**The change in volume per atom and distance to the site's neighbours of point defects in crystals that contain sulfur**

In this section we look at 16 point defects in crystals that contain sulfur, whose change in volume per atom and distance to the site's neighbours were calculated with SevenNet-l3i5+D3(BJ) in SevenNet and are given in the table below.

| crystal | crystal structure | defect | change in volume (%) | mean distance to neighbours (Å) |
|---|---|---|---|---|
| GaIn3Se3S | P3m1 | 16.7% Sb, −1.5% biaxial strain in the (0001) plane | 1.29 | 2.65 |
| ZnS | P6_3mc | Ti-doped, cell of 32 atoms | 0.91 | 2.36 |
| TiSnS4 | P3m1 | Bi-doped, cell of 24 atoms | 0.87 | 2.65 |
| Zn5SeS4 | R3m | 6.25% Cl | 0.87 | 2.55 |
| WSeS | P-6m2 | Te-doped, cell of 48 atoms | 0.79 | 2.71 |
| W4SeS7 | P3m1 | 3.57% Cl | 0.28 | 2.48 |
| HfS2 | CdI2 type | As-doped, −1% biaxial strain in the (0001) plane, cell of 27 atoms | 0.19 | 2.64 |
| Ga2In2Se3S | P3m1 | 8.33% As | 0.15 | 2.43 |
| WS2 | P6_3/mmc | Cl-doped, cell of 24 atoms | -0.03 | 2.48 |
| PtS2 | CdI2 type | 16.7% V | -0.34 | 2.37 |
| AlPS4 | P222 | F-doped, cell of 24 atoms | -0.71 | 2.34 |
| Ga4Se3S | P3m1 | 6.25% Si | -0.87 | 2.39 |
| WMo3S8 | Imm2 | Cr-doped, cell of 24 atoms | -0.97 | 2.33 |
| In2SeS | P6_3mc | N-doped, cell of 32 atoms | -1.61 | 2.14 |
| GeS2 | P4_2/nmc | Cr-doped, cell of 24 atoms | -1.83 | 2.21 |
| CdS | wurtzite | 12.5% Ti | -2.10 | 2.38 |

The change in volume per atom is largest for GaIn3Se3S with 16.7% Sb, where it reaches 1.29 %, and smallest for CdS with 12.5% Ti, where it comes to -2.10 %. On the whole, crystals with a larger change in volume per atom also tend to have a larger distance to the site's neighbours, although the trend is not without exceptions. The tendency does not hold for Ti-doped ZnS and Cl-doped WS2. With a larger change in volume per atom (0.91 % against -0.03 %), Ti-doped ZnS still has a smaller distance to the site's neighbours (2.36 Å against 2.48 Å). A further exception appears when we compare F-doped AlPS4 with CdS with 12.5% Ti. Although F-doped AlPS4 has a larger change in volume per atom than CdS with 12.5% Ti, -0.71 % as opposed to -2.10 %, its distance to the site's neighbours is smaller, at 2.34 Å compared with 2.38 Å.